Computed maximum gap near the Fermi level, change in volume per atom and distance to the site's neighbours for point defects in crystals that contain selenium

I calculated the maximum gap near the Fermi level, change in volume per atom and distance to the site's neighbours of 12 point defects in crystals that contain selenium with PBE in Quantum ESPRESSO and list the results in the table below.

```
crystal    crystal structure                                                              defect  max. gap near the Fermi level (eV)  change in volume (%)  mean distance to neighbours (Å)
RuSe2                   Pnnm                                                             12.5% I                               0.300                  5.46                           2.6714
Hg3SeSBr2                 C2                                                            8.33% Al                               1.417                  3.09                           2.3156
Li2Se           antifluorite                                           I-doped, cell of 48 atoms                               2.721                  2.20                           2.9195
Cd2SeS                  P3m1                                          Cl-doped, cell of 36 atoms                               0.596                  2.11                           2.8760
Zn8SeS7                   Pm                                                            6.25% Al                               1.671                  1.42                           2.3170
MgPbSeS                   Cm                 11.1% Cl, −1.6% biaxial strain in the (11-20) plane                               0.789                  0.48                           2.9695
KNbSe2              P6_3/mmc  As-doped, −2% biaxial strain in the (0001) plane, cell of 32 atoms                               0.721                  0.23                           2.6242
Li3LaSeC                P3m1                                          As-doped, cell of 24 atoms                               1.500                  0.18                           2.6134
KNaLi2Se2               P4mm                      6.25% P, +1% biaxial strain in the (001) plane                               1.646                  0.03                           2.6296
RbKPt4Se6                R3m                                          Pd-doped, cell of 24 atoms                               0.628                 −0.04                           2.5558
MgSe               rock salt                                           P-doped, cell of 54 atoms                               1.553                 −0.27                           2.6678
Pb2SeS                  Pmmn                                           N-doped, cell of 32 atoms                               0.329                 −2.19                           2.8488
```

No consistent trend links the maximum gap near the Fermi level to the distance to the site's neighbours among these crystals. Averaged over the 3 crystals that contain lithium, the maximum gap near the Fermi level is 1.956 eV. The remaining crystals average 0.889 eV.